Calculated bulk modulus and mean nearest-neighbour distance of crystals that contain tin

The table lists the bulk modulus and mean nearest-neighbour distance of 14 crystals that contain tin, calculated with MACE-MPA-0 in MACE 0.3.16.

| crystal | bulk modulus (GPa) | mean nearest-neighbour distance (Å) |
|---|---|---|
| CsSnBr3 (cubic perovskite) | 18.81 | 3.1861 |
| AgSn3 (P-6m2) | 50.20 | 3.1139 |
| Sr2SnBiP2 (P4mm) | 35.62 | 2.7011 |
| Fe2SnPb (P-6m2) | 95.40 | 2.6934 |
| Ge6SnPb (Pm) | 53.05 | 2.5320 |
| Ge7Sn (P3m1) | 67.19 | 2.5012 |
| GeSnPb8C6 (F-43m) | 63.31 | 2.4264 |
| CaLa2SnO6 (P2_1/c) | 123.92 | 2.1766 |
| Sr2HfSnO6 (C2/m) | 149.94 | 2.1688 |
| CaTi2SnO6 (Amm2) | 77.28 | 1.9615 |
| Zr2SiSnO8 (P-1) | 196.76 | 1.9271 |
| SiSn3O8 (Immm) | 188.39 | 1.9180 |
| CdCu3SiSnO8 (R3m) | 119.41 | 1.8861 |
| Mg2SiSnN4 (Aem2) | 133.05 | 1.8766 |

There is a tendency for the mean nearest-neighbour distance to be smaller where the bulk modulus is higher. The trend does not hold everywhere. Compared with GeSnPb8C6, Fe2SnPb has a higher bulk modulus (95.40 GPa against 63.31 GPa), but its mean nearest-neighbour distance is larger (2.6934 Å against 2.4264 Å).